Formation energy and band gap of crystals of space group P-1, calculated

The table gives formation energy and band gap of 10 crystals of space group P-1. These are calculated values, obtained with PBEsol in VASP. Note on the mass column: it is taken from the formula and was not calculated.

\begin{tabular}{lrrr}
\hline
crystal & formation energy (eV/atom) & band gap (eV) & mean atomic mass (u) \\
\hline
TaVS5 & -0.74 & 0.00 & 56 \\
Sr2ZrHfP4 & -1.09 & 0.00 & 71 \\
Hf3SnO8 & -3.15 & 3.85 & 65 \\
KLi4NbO5 & -2.31 & 4.02 & 22 \\
VCdBiO6 & -1.49 & 0.79 & 52 \\
TaNbO5 & -2.84 & 2.81 & 51 \\
HfTaW2O8 & -2.46 & 0.00 & 71 \\
TaVO5 & -2.60 & 1.69 & 45 \\
LiHC2O2 & -1.10 & 3.11 & 11 \\
TaVSe5 & -0.51 & 0.00 & 90 \\
\hline
\end{tabular}

Crystals with a higher mean atomic mass mostly have a smaller band gap. Hf3SnO8 and TaVO5 go against this. Hf3SnO8 has the higher mean atomic mass (65 u against 45 u), yet its band gap is larger: 3.85 eV against 1.69 eV. Mean band gap: 2.32 eV for the 7 crystals that contain oxygen, 0.00 eV for the rest.